Here we look at 14 crystals that contain molybdenum. For each one, the table gives the formation energy and density as calculated with PBE using VASP.

```json
[
  {"crystal": "Ni3MoSi2Ge2", "structure": "Pm", "formation energy (eV/atom)": -0.24, "density (g/cm³)": 7.12},
  {"crystal": "AlMo3", "structure": "Pm-3n", "formation energy (eV/atom)": -0.24, "density (g/cm³)": 8.53},
  {"crystal": "NbMoO4", "structure": "Pmn2_1", "formation energy (eV/atom)": -2.21, "density (g/cm³)": 6.04},
  {"crystal": "NbWMo2Si8", "structure": "I-4m2", "formation energy (eV/atom)": -0.44, "density (g/cm³)": 6.91},
  {"crystal": "Sr4RuMoO8", "structure": "Cmmm", "formation energy (eV/atom)": -2.38, "density (g/cm³)": 5.67},
  {"crystal": "Ti3Al2Mo3C4", "structure": "P-3m1", "formation energy (eV/atom)": -0.56, "density (g/cm³)": 5.95},
  {"crystal": "NbW2MoC4", "structure": "Pmm2", "formation energy (eV/atom)": -0.20, "density (g/cm³)": 11.66},
  {"crystal": "Nb5MoN6", "structure": "P-6m2", "formation energy (eV/atom)": -0.98, "density (g/cm³)": 8.40},
  {"crystal": "MoC2", "structure": "P6_222", "formation energy (eV/atom)": 1.17, "density (g/cm³)": 7.57},
  {"crystal": "ReMo2TeO12", "structure": "I4mm", "formation energy (eV/atom)": -1.51, "density (g/cm³)": 5.17},
  {"crystal": "CaMgWMoO8", "structure": "I-4", "formation energy (eV/atom)": -2.43, "density (g/cm³)": 5.26},
  {"crystal": "TiNbMo2O10", "structure": "P4mm", "formation energy (eV/atom)": -2.36, "density (g/cm³)": 4.05},
  {"crystal": "Hf2MnAl2Mo", "structure": "Amm2", "formation energy (eV/atom)": -0.34, "density (g/cm³)": 9.27},
  {"crystal": "Ti3MoSi8", "structure": "P2/m", "formation energy (eV/atom)": -0.40, "density (g/cm³)": 4.56}
]
```

The highest density belongs to NbW2MoC4, at 11.66 g/cm³. At the other end sits TiNbMo2O10, whose density of 4.05 g/cm³ is the lowest in the table. As a general pattern, the density tends to be higher where the formation energy is higher. Some crystals may not follow it. Exceptions do occur, such as Ti3MoSi8 compared with NbMoO4. With -0.40 eV/atom against -2.21 eV/atom, Ti3MoSi8 has the higher formation energy, but its density (4.56 g/cm³) is lower than that of NbMoO4 (6.04 g/cm³).